# Calculated net spin moment per atom and surface energy for films that contain palladium

For 12 films that contain palladium, net spin moment per atom and surface energy were calculated with PBEsol using VASP 6.6.1 and are tabulated below.

| crystal | crystal structure | film | net moment per atom (μB) | surface energy (J/m²) |
|---|---|---|---|---|
| MnPdTe2(10-10) | P-3m1 | 3.6 Å | 0.980 | 0.52 |
| LiMnPd2(110) | Heusler | 6.4 Å | 1.126 | 1.46 |
| Co3PdPt2O6(010) | C2/m | 4.2 Å | 0.282 | 1.81 |
| MnFeNiPd(110) | Pmm2 | 6.4 Å | 1.946 | 1.93 |
| Ni3Pd2(001) | Immm | 19.9 Å | 0.557 | 1.93 |
| FePd(10-10) | R-3m | 3.9 Å | 1.716 | 1.98 |
| Ni2Pd(11-20) | P-3m1 | 6.5 Å | 0.577 | 2.15 |
| Ni4PdPt2(11-20) | R3m | 6.6 Å | 0.558 | 2.21 |
| Co3Pd2(110) | I4/mmm | 3.7 Å | 1.293 | 2.22 |
| Fe2CoPd(110) | P4/mmm | 5.7 Å | 1.976 | 2.33 |
| Ni5Pd(001) | P2/m | 6.1 Å | 0.650 | 2.40 |
| Ni4Pd(001) | C2/m | 15.9 Å | 0.603 | 2.77 |

These entries show no clear dependence of the net spin moment per atom on the surface energy. With surface energy values of 2.21 J/m² and 2.22 J/m², Ni4PdPt2(11-20) and Co3Pd2(110) are close, yet their net spin moment per atom differs clearly: 0.558 μB against 1.293 μB.